### Calculated values: minimum direct gap and mean nearest-neighbour distance of crystals of three elements

Below are 13 crystals of three elements with their minimum direct gap and mean nearest-neighbour distance. The values come from calculations with PBEsol, run in Quantum ESPRESSO. The mean atomic mass was not calculated with the other values. It is taken from the formula.

| crystal | structure | minimum direct gap (eV) | mean atomic mass (u) | mean nearest-neighbour distance (Å) |
|---|---|---|---|---|
| Cd4HgTe5 | Cm | 0.30 | 128.82 | 2.8161 |
| AlAgSe2 | P-4m2 | 0.65 | 73.20 | 2.4640 |
| ZrHfS4 | P4/nbm | 0.73 | 66.33 | 2.5011 |
| Al4GaP5 | Imm2 | 1.49 | 33.25 | 2.3640 |
| ScAuSi | half-Heusler | 1.61 | 90.00 | 2.6474 |
| Na2PtO2 | Immm | 1.87 | 54.61 | 2.1551 |
| Al2InN3 | Immm | 2.47 | 35.13 | 2.0481 |
| CdCN2 | I-42d | 2.86 | 38.11 | 1.4701 |
| ScInO3 | R3 | 3.18 | 41.55 | 2.0778 |
| Al2SnO5 | Cmcm | 3.35 | 31.58 | 1.8873 |
| ZnBe3O4 | Amm2 | 3.56 | 19.55 | 1.6593 |
| TiSiO4 | Pmc2_1 | 3.76 | 23.32 | 1.6818 |
| Ti2GeO6 | C2 | 3.89 | 29.37 | 1.7715 |

The mean nearest-neighbour distance ranges from 1.4701 Å for CdCN2 to 2.8161 Å for Cd4HgTe5. The minimum direct gap and the mean nearest-neighbour distance tend to run opposite. A larger minimum direct gap usually comes with a smaller mean nearest-neighbour distance. This does not hold for Ti2GeO6 and CdCN2. Ti2GeO6 has the larger minimum direct gap of the two, 3.89 eV against 2.86 eV. Its mean nearest-neighbour distance of 1.7715 Å is larger than the 1.4701 Å of CdCN2. ScAuSi and AlAgSe2 likewise do not follow the tendency. With 1.61 eV, the minimum direct gap of ScAuSi is larger than the 0.65 eV of AlAgSe2. Its mean nearest-neighbour distance of 2.6474 Å is nonetheless larger than 2.4640 Å.